### Comparing point defects in crystals that contain copper by change in volume per atom and distance to the site's neighbours

For each of 13 point defects in crystals that contain copper, the table gives the change in volume per atom and distance to the site's neighbours, computed with r2SCAN using the unnamed code.

```
crystal      crystal structure                      defect  change in volume (%)  mean distance to neighbours (Å)
HfCu2Se3                  C2/m   I-doped, cell of 24 atoms                   3.4                             2.97
GaCuTe2                  I-42d                      25% Ag                   3.0                             2.74
In3CuAs2Te2              P-4m2  Mn-doped, cell of 32 atoms                   2.1                             2.72
Al6CoCu2Ir3               Amm2                    16.7% Ru                  -0.2                             2.72
Cu2ZnSnSe4               I-42m  Bi-doped, cell of 32 atoms                   1.8                             2.68
In2CuAsSe2               I-4m2  Sb-doped, cell of 30 atoms                   1.4                             2.66
ZnCu2SiSe4              Pmn2_1                      25% Cd                   1.5                             2.64
CdCu2GeS4               Pmn2_1  Ag-doped, cell of 32 atoms                  -0.5                             2.53
Al3NiCu                   P3m1  Fe-doped, cell of 45 atoms                   0.0                             2.52
Cu2SiS3                 Cmc2_1  Se-doped, cell of 36 atoms                   1.0                             2.36
CuInS2                   I-42d  Ir-doped, cell of 40 atoms                  -1.7                             2.30
Cu3AsS4                 Pmn2_1   N-doped, cell of 32 atoms                  -3.0                             1.93
GaCuO2                  Pna2_1  Ge-doped, cell of 32 atoms                   0.4                             1.78
```

The distance to the site's neighbours spans the range from 1.78 Å for Ge-doped GaCuO2 to 2.97 Å for I-doped HfCu2Se3. A larger distance to the site's neighbours tends to go with a larger change in volume per atom in this table. The trend is not without exceptions. The distance to the site's neighbours of Al6CoCu2Ir3 with 16.7% Ru is larger than that of ZnCu2SiSe4 with 25% Cd, 2.72 Å compared with 2.64 Å, but the change in volume per atom of Al6CoCu2Ir3 with 16.7% Ru is smaller: -0.2 % against 1.5 %. GaCuTe2 with 25% Ag (2.74 Å) and Al6CoCu2Ir3 with 16.7% Ru (2.72 Å) are a near match in distance to the site's neighbours. In change in volume per atom, however, they stand well apart, at 3.0 % and -0.2 %.